Density, band gap and mean nearest-neighbour distance for crystals that contain magnesium

VASP calculations with rev-vdW-DF2 give the density, band gap and mean nearest-neighbour distance listed here for 9 crystals that contain magnesium.

| crystal | density (g/cm³) | band gap (eV) | mean nearest-neighbour distance (Å) |
|---|---|---|---|
| MgCdS2 (P-6m2) | 3.1 | 1.0 | 2.447 |
| MgCdO2 (P4/mmm) | 5.7 | 0.0 | 2.116 |
| MgIrAs2 (R3m) | 6.4 | 0.0 | 2.420 |
| Mg2CdSnO4 (P4mm) | 5.0 | 0.3 | 2.082 |
| Mg3HgTe4 (R3m) | 4.7 | 0.6 | 2.808 |
| MgGeO2 (Cmc2_1) | 4.4 | 1.8 | 1.943 |
| MgSnSeS (P-6m2) | 3.4 | 0.5 | 2.562 |
| MgH2O2 (P-3m1) | 2.4 | 4.4 | 1.199 |
| Y4MgZnS8 (F-43m) | 3.5 | 1.1 | 2.519 |

Where the band gap is larger, the density is usually lower. The trend fails for MgGeO2 against MgCdS2. Band gap: 1.8 eV and 1.0 eV. Density: 4.4 g/cm³ and 3.1 g/cm³. So MgGeO2 has the larger band gap, yet its density is higher.